# Calculated values for point defects in crystals that contain bismuth: maximum gap near the Fermi level and maximum atomic spin moment

For 6 point defects in crystals that contain bismuth, the maximum gap near the Fermi level and maximum atomic spin moment were computed with CP2K 2026.2 using LDA. The values are collected in the table below. The structures used here are those obtained from a preceding relaxation with PBE+D3(BJ).

```
crystal	crystal structure	defect	max. gap near the Fermi level (eV)	max. spin moment of an atom (μB)
BiF5	I4/m	F vacancy (1-fold site), cell of 23 atoms	3.09	0.27
BiSbBr6	R3	Si-doped, cell of 32 atoms	1.09	0.40
BiSI	Pnma	P-doped, cell of 24 atoms	1.05	0.54
PbBi4Te7	P-3m1	Pb-on-Te antisite (site 4 of 4), cell of 36 atoms	0.23	0.64
Bi3SbTe4Se2	R3m	Mn-doped, cell of 30 atoms	0.36	4.19
MnBi2Te2Se2	Cm	S-doped, cell of 28 atoms	0.57	4.52
```

- The largest maximum atomic spin moment in the table, 4.52 μB, belongs to S-doped MnBi2Te2Se2, whereas the F vacancy in BiF5 has the smallest, 0.27 μB.
- Where the maximum gap near the Fermi level is larger, the maximum atomic spin moment is usually smaller.
- A comparison of S-doped MnBi2Te2Se2 with the Pb-on-Te antisite in PbBi4Te7 runs the other way. With 0.57 eV against 0.23 eV, the maximum gap near the Fermi level of S-doped MnBi2Te2Se2 is larger, while its maximum atomic spin moment, 4.52 μB against 0.64 μB, is larger.